# Crystals of two elements: calculated density of states near the Fermi level and Fermi velocity

Using FLEUR MaX-R8.1 with WC, we computed the density of states near the Fermi level and Fermi velocity of 10 crystals of two elements, and the table reports the results. Relaxation of the crystal structures had been carried out earlier, with PBEsol. The mean atomic mass needs no calculation, since it follows from the chemical formula alone.

```
crystal  structure  mean atomic mass (u)  DOS within 0.2 eV of the Fermi level (states/eV per atom)  mean Fermi velocity (×10⁵ m/s)
WS3      ReO3 type                    70                                                      0.645                            5.26
NbGa2       P6/mmm                    77                                                      0.510                            4.53
NbC2        P6/mmm                    39                                                      0.452                            8.15
GaP        WC type                    50                                                      0.403                           10.57
VSi2        I4/mmm                    36                                                      0.402                            5.03
SiGe         I-4m2                    50                                                      0.363                           13.18
YB2         P6/mmm                    37                                                      0.328                            6.01
Ca2N          R-3m                    31                                                      0.295                            4.65
CaSi2    CdI2 type                    32                                                      0.196                            6.45
ZnSe     NiAs type                    72                                                      0.161                            3.57
```

Within this table, the mean atomic mass and the Fermi velocity show no clear relation. The Fermi velocity ranges from 3.57 ×10⁵ m/s for ZnSe to 13.18 ×10⁵ m/s for SiGe.